The table below lists the Debye temperature, shear modulus, formation energy and minimum optical phonon frequency of 20 crystals of four elements, calculated with SevenNet-l3i5 in SevenNet.

| crystal | structure | elastic Debye temperature (K) | shear modulus (GPa) | formation energy (eV/atom) | min. optical phonon at Γ (cm⁻¹) |
|---|---|---|---|---|---|
| Ga4Sb2AsP | Pm | 254.9 | 26.13 | -0.236 | 58 |
| Co3IrSi3Ge | R3 | 372.9 | 59.39 | -0.519 | 88 |
| In7SbAs2P4 | Cm | 248.9 | 26.19 | -0.209 | 41 |
| LiAl4Cu3O8 | C2 | 448.6 | 35.83 | -2.107 | 59 |
| LaAlNiSb | Pmn2_1 | 243.6 | 27.21 | -0.562 | 42 |
| AlGaSnO5 | P2/m | 534.5 | 69.82 | -2.113 | 66 |
| LaTiAgO4 | I4mm | 337.8 | 36.25 | -2.541 | 51 |
| Al2TeSeS | Cc | 219.4 | 14.01 | -0.811 | 41 |
| NiRuSiGe | P2_1 | 362.3 | 53.58 | -0.451 | 102 |
| HfFeNiSi2 | Cccm | 372.0 | 59.78 | -0.733 | 68 |
| LiLaTi2O6 | P4/mmm | 604.4 | 81.17 | -3.008 | -208 |
| SiGePb2O8 | C2/m | 462.5 | 76.40 | -1.324 | 63 |
| Sc2AlGaN4 | Pm | 526.1 | 53.33 | -1.266 | 102 |
| ScInCu2O4 | P-3m1 | 373.3 | 37.79 | -1.756 | 45 |
| RbKCa2F6 | Fm-3m | 379.5 | 26.46 | -3.496 | -76 |
| Ba2PbBiS6 | C2/m | 139.7 | 8.25 | -0.885 | -41 |
| Fe2Ni8PdPt | Pm | 380.1 | 69.39 | -0.058 | 75 |
| MnFe2Ni2Pd | Cm | 326.1 | 44.01 | -0.044 | 89 |
| Ga7SbAs2P4 | Cm | 316.8 | 33.79 | -0.341 | 57 |
| HfRuSn2O6 | C2/m | 357.1 | 49.06 | -1.685 | -44 |

Crystals with a higher Debye temperature generally had a higher shear modulus as well. LiAl4Cu3O8 and NiRuSiGe went against this trend. LiAl4Cu3O8 had the higher Debye temperature of the two (448.6 K against 362.3 K), yet its shear modulus was lower: 35.83 GPa against 53.58 GPa. The tendency also failed for RbKCa2F6 compared with MnFe2Ni2Pd. The Debye temperature was higher for RbKCa2F6, at 379.5 K against 326.1 K for MnFe2Ni2Pd, and yet the shear modulus of RbKCa2F6, at 26.46 GPa, was lower than the 44.01 GPa of MnFe2Ni2Pd. A pair with almost equal Debye temperature but distinct shear modulus was RbKCa2F6 and Fe2Ni8PdPt: 379.5 K and 380.1 K, against 26.46 GPa and 69.39 GPa.

For the phonon data in the table, a negative sign marked an imaginary frequency. A structure with such a mode was not stable in this form.